This table lists the ionisation energy, electron affinity and band gap of 6 single layers, which I calculated with LDA+SOC in GPAW 26.7.0. I took the crystal structures as relaxed with PBEsol and did not relax them again.

```
crystal,ionisation energy (eV),electron affinity (eV),band gap (eV)
W2MoSe6,5.233,3.877,1.356
TaSeSI2,5.148,3.867,1.280
W2MoS6,5.855,4.255,1.601
TaNbSe2S2I4,5.232,3.951,1.281
W2MoTe6,4.790,3.859,0.932
NbSeSI2,5.329,4.035,1.293
```

Of all the crystals here, W2MoS6 has the largest band gap (1.601 eV) and W2MoTe6 the smallest band gap (0.932 eV). As a rule, the ionisation energy is higher where the band gap is larger, though not in every case. W2MoSe6 has a larger band gap than NbSeSI2 (1.356 eV against 1.293 eV), yet its ionisation energy is lower (5.233 eV against 5.329 eV).